**Formation energy, volume per atom, density and maximum zone-centre phonon frequency without LO shift of crystals that contain tellurium**

The table lists formation energy, volume per atom, density and maximum zone-centre phonon frequency without LO shift for 10 crystals that contain tellurium, calculated with MACE-MPA-0 in MACE.

```
crystal       structure  formation energy (eV/atom)  volume per atom (Å³)  density (g/cm³)  max. phonon at Γ, no LO shift (cm⁻¹)
Cs2TeI6           Fm-3m                       -1.00                49.576             4.30                                149.53
GaIn2TlTe6        P-6m2                       -0.05                35.463             5.94                                160.63
GeBi2Te4          I-4m2                       -0.11                33.893             7.01                                106.51
Ge2Sb2Te3Se2         Cm                       -0.13                30.914             5.55                                178.89
Sr2Zr2TeSe5        Amm2                       -1.42                30.521             4.79                                230.07
GaInTeSe           Fmmm                       -0.41                29.565             5.49                                239.35
AlGaTe2          I4/mcm                       -0.36                29.003             5.04                                328.56
Be2Cd2TeS3         P3m1                       -0.58                21.565             4.49                                582.38
CaTiTeO2         P4/mmm                       -1.96                18.267             4.50                                350.34
Li2TeO4            Cmcm                       -1.57                12.277             3.97                                747.52
```

The maximum zone-centre phonon frequency without LO shift and the volume per atom largely run against each other: a higher maximum zone-centre phonon frequency without LO shift usually comes with a smaller volume per atom. One exception is Cs2TeI6 compared with GeBi2Te4: its maximum zone-centre phonon frequency without LO shift is higher (149.53 cm⁻¹ against 106.51 cm⁻¹), but its volume per atom is larger (49.576 Å³ against 33.893 Å³).